The table lists the lattice parameter a and density of 6 crystals of space group P-62m that contain tungsten, calculated with PBE in Quantum ESPRESSO 7.5. The mean atomic mass in the table was obtained from the chemical formula and was not a result of the calculations.

| crystal | a (Å) | density (g/cm³) | mean atomic mass (u) |
|---|---|---|---|
| TaNbWC3 | 5.273 | 11.536 | 82.29 |
| W2MoN3 | 4.973 | 13.595 | 84.28 |
| NbWSi | 6.954 | 10.852 | 101.61 |
| AlRuW | 6.227 | 11.406 | 103.96 |
| AlRu3W3Si2 | 6.151 | 11.892 | 104.21 |
| RuWSi | 6.177 | 12.205 | 104.33 |

When the crystals were compared pairwise, the one with the larger lattice parameter a usually had the lower density. For RuWSi and TaNbWC3, the relation was reversed: RuWSi had the larger lattice parameter a (6.177 Å, compared with 5.273 Å), yet its density (12.205 g/cm³) was higher than that of TaNbWC3 (11.536 g/cm³). The lattice parameter a ranged from 4.973 Å for W2MoN3 to 6.954 Å for NbWSi.